Here I collect 18 point defects in crystals that contain chlorine and give their change in volume per atom and substitution energy, each calculated with PET-OMat-S+D3(BJ) using UPET 0.3.1.

\begin{tabular}{lrrrr}
\hline
crystal & crystal structure & defect & change in volume (\%) & substitution energy (eV) \\
\hline
Na4AgCl5 & Immm & I-doped, cell of 30 atoms & 3.243 & 1.0 \\
MgCl2 & CdI2 type & Au-doped, cell of 27 atoms & 2.405 & 5.7 \\
Na2HCl & R-3m & S-doped, −0.8\% biaxial strain in the (0001) plane, cell of 28 atoms & -0.723 & 2.8 \\
CuAg3Cl4 & P-43m & Mg-doped, cell of 32 atoms & 1.395 & -2.4 \\
BeCl2 & Ibam & Se-doped, cell of 30 atoms & 0.990 & 3.0 \\
Rb3BrCl2 & P-6m2 & S-doped, cell of 24 atoms & -0.592 & 2.9 \\
CdCl2 & R-3m & Ga-doped, cell of 36 atoms & -1.233 & 1.1 \\
Cs2AgSbCl6 & Fm-3m & Te-doped, cell of 30 atoms & 1.458 & 2.9 \\
Ag3Br2Cl & P-3m1 & Mg-doped, cell of 24 atoms & -0.652 & -2.1 \\
HfCl4 & P2/c & Se-doped, cell of 30 atoms & 0.647 & 3.0 \\
KCl & rock salt & Te-doped, cell of 32 atoms & 3.163 & 4.0 \\
Ti2BrN2Cl & R3m & S-doped, cell of 24 atoms & -0.845 & 1.7 \\
CsICl2 & R-3m & Se-doped, cell of 32 atoms & -1.036 & 1.6 \\
Cs2YAgCl6 & Fm-3m & Se-doped, cell of 30 atoms & 0.860 & 3.1 \\
RbK2Cl3 & I4/mmm & Br-doped, cell of 30 atoms & 1.085 & 0.5 \\
CaCl2 & Pnnm & Br-doped, cell of 24 atoms & 1.019 & 0.6 \\
HfTiCl8 & P2 & Nb-doped, cell of 40 atoms & -0.083 & 1.8 \\
Ba2Zr6BCl17 & I4/m & Se-doped, cell of 26 atoms & 0.698 & 2.2 \\
\hline
\end{tabular}

Knowing the substitution energy of a crystal in this table tells me little about its change in volume per atom. The 3 crystals that contain bromine have a mean change in volume per atom of −0.696 %, the others one of 0.926 %.

The defects are neutral, and their energies are for atoms exchanged with the pure elements.